Below are volume per atom and minimum optical phonon frequency of 11 crystals that contain oxygen. None of the values is measured. They were computed in the unnamed plane-wave code with PBE+U. The mean atomic mass column needs no calculation. The formula alone fixes it.

| crystal | mean atomic mass (u) | volume per atom (Å³) | min. optical phonon at Γ (cm⁻¹) |
|---|---|---|---|
| La2SnPbO6 (R-3) | 70.0 | 16.6 | 73.63 |
| SrCeO3 (P3m1) | 55.1 | 15.7 | 107.10 |
| Ba2TiPbO6 (P4/mmm) | 62.6 | 14.6 | -317.09 |
| GaInCu2O4 (P-3m1) | 47.0 | 12.9 | 39.60 |
| LiLaZrTiO6 (P2/m) | 38.1 | 12.7 | -234.31 |
| ScGaCu2O4 (P-3m1) | 38.2 | 12.3 | 47.05 |
| Li2O (Pn-3m) | 10.0 | 12.1 | -27.31 |
| Zr2TiSiO8 (Cmm2) | 32.2 | 11.1 | -65.35 |
| AlGaCu2O4 (P-3m1) | 36.0 | 10.9 | 55.14 |
| Nb3GeO8 (P4/mmm) | 39.9 | 10.7 | -172.14 |
| TiGeO4 (Cmmm) | 30.7 | 10.3 | 150.42 |

Knowing the mean atomic mass of a crystal here says little about its minimum optical phonon frequency. Compare LiLaZrTiO6 and ScGaCu2O4. Their mean atomic masses are 38.1 u and 38.2 u, nearly equal. Their minimum optical phonon frequencies are -234.31 cm⁻¹ and 47.05 cm⁻¹, clearly apart.

In the table below, a negative frequency denotes an imaginary one. A structure with an imaginary frequency is not stable in this form.